A table of volume per atom and degree of spin polarisation near the Fermi level for crystals of space group R3m

Using PBE as implemented in VASP 6.6.1, we computed the volume per atom and degree of spin polarisation near the Fermi level of 6 crystals of space group R3m, and the table shows them side by side. Densities from PBE are usually slightly too low, because the calculated volumes are slightly larger than measured.

<table>
<tr><th>crystal</th><th>volume per atom (Å³)</th><th>degree of spin polarisation (%)</th></tr>
<tr><td>Mn3CoN</td><td>10.89</td><td>22.2</td></tr>
<tr><td>Co2NiRu</td><td>11.78</td><td>35.1</td></tr>
<tr><td>Ti2AlCo</td><td>15.08</td><td>13.3</td></tr>
<tr><td>LiFeO2</td><td>9.57</td><td>16.1</td></tr>
<tr><td>HfTi2Cr2N5</td><td>9.71</td><td>19.6</td></tr>
<tr><td>CoNi2Cu</td><td>11.13</td><td>66.5</td></tr>
</table>

In this table, degree of spin polarisation near the Fermi level and volume per atom show no clear relation. Of all the crystals listed, Ti2AlCo has the largest volume per atom (15.08 Å³) and LiFeO2 the smallest volume per atom (9.57 Å³).